Crystals with the fcc structure: Fermi velocity and lattice parameter a

The table lists the Fermi velocity and lattice parameter a of 8 crystals with the fcc structure. All values were calculated with revPBE in SIESTA.

| crystal | mean Fermi velocity (×10⁵ m/s) | a (Å) |
|---|---|---|
| Ba | 4.421 | 6.08 |
| Ca | 4.276 | 5.52 |
| Ti | 3.249 | 4.15 |
| Al | 14.934 | 4.03 |
| Pd | 2.663 | 3.96 |
| Rh | 5.676 | 3.85 |
| Cu | 11.192 | 3.66 |
| Co | 3.707 | 3.55 |

The data give no sign of a systematic connection between Fermi velocity and lattice parameter a.